### Computed band gaps across crystals of space group R3c

Below are the band gaps for 8 crystals of space group R3c, calculated with r2SCAN as implemented in VASP. The crystal structures were relaxed beforehand with PBE. The mean atomic mass is included for reference and follows from the formula, not from any calculation.

| crystal | mean atomic mass (u) | band gap (eV) |
|---|---|---|
| LaAlSe3 | 80.6 | 2.6 |
| Zr3CN | 59.9 | 0.0 |
| GaInS3 | 56.1 | 0.6 |
| LiTaO3 | 47.2 | 4.2 |
| ScInO3 | 41.6 | 3.3 |
| NaNbO3 | 32.8 | 3.2 |
| ScGaO3 | 32.5 | 4.3 |
| ScAlO3 | 24.0 | 5.3 |

The mean atomic mass and the band gap broadly run against each other here: where the first is higher, the second is usually smaller. This does not hold for LiTaO3 and NaNbO3: the mean atomic mass of LiTaO3 is higher (47.2 u compared with 32.8 u), but its band gap is larger, 4.2 eV against 3.2 eV. Of all the entries, ScAlO3 shows the largest band gap (5.3 eV) and Zr3CN the smallest (0.0 eV).